**Lattice parameter c and minimum direct gap of crystals with the wurtzite structure**

The lattice parameter c and minimum direct gap given below were computed for 13 crystals with the wurtzite structure at the MS2 level, with GPAW 26.7.0 used for all runs.

| crystal | c (Å) | minimum direct gap (eV) |
|---|---|---|
| CuCl | 6.307 | 0.696 |
| CuI | 6.954 | 1.472 |
| SiGe | 6.456 | 1.001 |
| AlAs | 6.594 | 2.304 |
| GaAs | 6.604 | 0.844 |
| LiI | 7.349 | 5.213 |
| BN | 4.198 | 9.052 |
| ZnO | 5.226 | 0.727 |
| GaSb | 7.090 | 0.308 |
| CdTe | 7.519 | 1.064 |
| BAs | 5.559 | 2.712 |
| CdS | 6.755 | 1.504 |
| MgSe | 6.812 | 3.392 |

The largest lattice parameter c in the table is found for CdTe (7.519 Å), and the smallest lattice parameter c for BN (4.198 Å). No consistent tendency linking minimum direct gap to lattice parameter c can be made out from these data.